### Table of distance to the site's neighbours and change in volume per atom for point defects in crystals that contain tin

The table lists the distance to the site's neighbours and change in volume per atom of 14 point defects in crystals that contain tin, calculated with SevenNet-0 in SevenNet.

```
crystal     crystal structure                      defect  mean distance to neighbours (Å)  change in volume (%)
MgSnO3                    R32                    12.5% Ga                           2.0678                 -1.11
ZrSiGeSnO8                 Pm                     12.5% N                           2.0201                  2.68
TiSnPb2O6                I4mm                     8.33% F                           2.1019                  2.75
ZnSnSb2                 I-42d                      25% Ag                           2.7554                  1.35
Cd2SnO4                  Imma   F-doped, cell of 28 atoms                           2.3781                  1.24
Zn2SnO4                spinel                     12.5% N                           2.0767                  0.28
Si6GeSn                 P-42m   B-doped, cell of 32 atoms                           2.1233                 -2.46
SrSnF4                   R-3m   H-doped, cell of 24 atoms                           2.4396                  1.79
Cu2ZnSnSe4                I-4  Sc-doped, cell of 40 atoms                           2.5914                 -0.22
Si3SnO8                  Cmmm   F-doped, cell of 48 atoms                           2.0266                  0.94
SiGe2Sn                  P3m1   P-doped, cell of 32 atoms                           2.3828                 -0.61
SnSiO4                   Cmmm   N-doped, cell of 24 atoms                           1.7726                  1.14
SiSn                     P3m1  Sb-doped, cell of 24 atoms                           2.6056                 -0.10
CdSnO3                   Pnma  Ga-doped, cell of 40 atoms                           2.4995                 -0.57
```

Of all entries, TiSnPb2O6 with 8.33% F has the largest change in volume per atom (2.75 %) and B-doped Si6GeSn the smallest change in volume per atom (-2.46 %). Knowing the distance to the site's neighbours of a crystal in this table tells little about its change in volume per atom. TiSnPb2O6 with 8.33% F and B-doped Si6GeSn share almost the same distance to the site's neighbours (2.1019 Å and 2.1233 Å). The change in volume per atom still differs clearly, 2.75 % for TiSnPb2O6 with 8.33% F against -2.46 % for B-doped Si6GeSn.